### Distance to the site's neighbours, density of states near the Fermi level, change in volume per atom and substitution energy in gallium-doped crystals

For 18 gallium-doped crystals, we calculated the distance to the site's neighbours, density of states near the Fermi level, change in volume per atom and substitution energy with r2SCAN, using VASP 6.6.1. The results are collected in the table that follows.

| crystal | crystal structure | defect | mean distance to neighbours (Å) | DOS within 0.4 eV of the Fermi level (states/eV per atom) | change in volume (%) | substitution energy (eV) |
|---|---|---|---|---|---|---|
| IrO2 | P4_2/mnm | Ga-doped, cell of 24 atoms | 1.9730 | 0.45 | -0.8 | -2.692 |
| Si3GeSnC3 | P3m1 | Ga-doped, cell of 32 atoms | 2.2847 | 0.12 | -0.5 | -0.291 |
| CaAl2 | cubic Laves | Ga-doped, cell of 24 atoms | 2.8319 | 0.47 | -0.3 | -0.222 |
| Ti2NbAl9 | C2/m | Ga-doped, cell of 36 atoms | 2.8122 | 0.33 | -0.1 | 0.051 |
| PdSi | P2_13 | Ga-doped, cell of 32 atoms | 2.7997 | 0.35 | -0.1 | -0.929 |
| Cr3Ge2 | P-6m2 | Ga-doped, cell of 30 atoms | 2.3546 | 0.68 | 0.0 | 0.071 |
| Al3Ni | Pmmm | Ga-doped, cell of 32 atoms | 2.7452 | 0.36 | 0.0 | 0.133 |
| Al3Pt2 | P-3m1 | Ga-doped, cell of 30 atoms | 2.8114 | 0.18 | 0.1 | 0.722 |
| AlPd | CsCl type | Ga-doped, cell of 32 atoms | 2.6572 | 0.32 | 0.1 | 0.698 |
| TiN | rock salt | Ga-doped, cell of 32 atoms | 2.0963 | 0.38 | 0.1 | 4.268 |
| Mo3Si | Pm-3n | Ga-doped, cell of 32 atoms | 2.7567 | 0.46 | 0.4 | 0.460 |
| FeSi | CsCl type | Ga-doped, cell of 32 atoms | 2.4102 | 0.16 | 0.5 | 0.451 |
| Pd2Si | P-62m | Ga-doped, cell of 27 atoms | 2.6468 | 0.25 | 0.6 | -0.024 |
| MoSi4C5 | P3m1 | Ga-doped, cell of 40 atoms | 2.0221 | 0.14 | 0.9 | 1.090 |
| WSiC2 | P6_3mc | Ga-doped, cell of 32 atoms | 2.0593 | 0.35 | 1.4 | 0.942 |
| Co2NiS4 | spinel | Ga-doped, cell of 28 atoms | 2.2786 | 0.50 | 2.7 | -0.387 |
| Co9S8 | Fm-3m | Ga-doped, cell of 34 atoms | 2.4741 | 0.54 | 4.1 | 1.569 |
| VB2 | P6/mmm | Ga-doped, cell of 24 atoms | 1.9307 | 0.39 | 5.8 | 4.273 |

The highest density of states near the Fermi level belongs to Ga-doped Cr3Ge2 (0.68 states/eV per atom), while Ga-doped Si3GeSnC3 has the lowest (0.12 states/eV per atom). Knowing the change in volume per atom of a crystal here tells us little about its density of states near the Fermi level.